### Gap between filled and empty levels and maximum atomic spin moment of point defects in crystals that contain arsenic

The table below gives the calculated gap between filled and empty levels and maximum atomic spin moment of 10 point defects in crystals that contain arsenic, obtained with PBE0 in VASP 6.6.1. All structures were relaxed with PBEsol before these calculations.

```
crystal      crystal structure                                                defect  gap between filled and empty levels (eV)  max. spin moment of an atom (μB)
GaInAsP                   Pmm2    Ga-on-As antisite (next to 4 Ga), cell of 24 atoms                                     0.000                             0.000
Al5As3P2                  Imm2            As vacancy (site 2 of 2), cell of 29 atoms                                     1.154                             0.050
Al5As2P3                   R3m             P vacancy (site 3 of 3), cell of 29 atoms                                     0.000                             0.072
Al3GaSbAs2P                 Pm  Al vacancy (next to 3 As and 1 Sb), cell of 31 atoms                                     0.000                             0.111
Al5As4P                  I-4m2                            Pb-doped, cell of 50 atoms                                     1.186                             0.111
AlAs                  wurtzite                     Cu interstitial, cell of 37 atoms                                     1.047                             0.160
K4ZnAs2                   R-3m                            Au-doped, cell of 28 atoms                                     1.311                             0.169
In2AsP                     R3m                     As interstitial, cell of 29 atoms                                     1.437                             0.286
AlGa2As3                  P3m1                     As interstitial, cell of 25 atoms                                     1.282                             0.319
B3SbAsP                   P3m1                          As vacancy, cell of 23 atoms                                     2.140                             0.330
```

The largest maximum atomic spin moment belongs to the As vacancy in B3SbAsP (0.330 μB), the smallest maximum atomic spin moment to the Ga-on-As antisite in GaInAsP (0.000 μB). In most cases a crystal with a larger maximum atomic spin moment also has a larger gap between filled and empty levels. Compare the Al vacancy in Al3GaSbAs2P and the As vacancy in Al5As3P2: 0.111 μB against 0.050 μB for the maximum atomic spin moment, but 0.000 eV against 1.154 eV for the gap between filled and empty levels, so the gap between filled and empty levels of the Al vacancy in Al3GaSbAs2P is smaller despite its larger maximum atomic spin moment.